### Band gap and effective electron mass for a set of crystals that contain selenium

The table covers 9 crystals that contain selenium. Their band gap and effective electron mass were not measured but calculated, using PBE as implemented in SIESTA 5.4.2. Unlike the other columns, the mean atomic mass came directly from the formula of each crystal.

```
crystal,structure,mean atomic mass (u),band gap (eV),electron mass (mₑ)
K2Se,antifluorite,52,2.21,0.313
HgPb3SeS3,Pm,125,0.52,0.487
BaCu2SnSe4,Ama2,87,0.49,0.134
Mg3ZnCd2Se3S3,Cm,58,1.70,0.161
MgZn2CdSe4,Pm,73,1.35,0.114
AlCuSe2,R-3m,62,1.21,0.155
Na2SeO4,Fddd,27,2.82,0.572
Zn8Te5Se2S,Pm,84,0.58,0.086
BaMgSeO,Pm,64,1.95,0.366
```

Na2SeO4 came out with the largest band gap (2.82 eV), while BaCu2SnSe4 had the smallest (0.49 eV). Where the band gap was larger, the mean atomic mass was mostly lower. Not every pair followed it. HgPb3SeS3 had a larger band gap than BaCu2SnSe4 (0.52 eV against 0.49 eV), but a mean atomic mass of 125 u, which was higher than the 87 u of BaCu2SnSe4. Of the crystals in the table, 3 contain sulfur. Their mean band gap was 0.93 eV, against 1.67 eV for the others.

Whether every crystal in this data set can be made was not shown by these calculations. Some are known only on paper.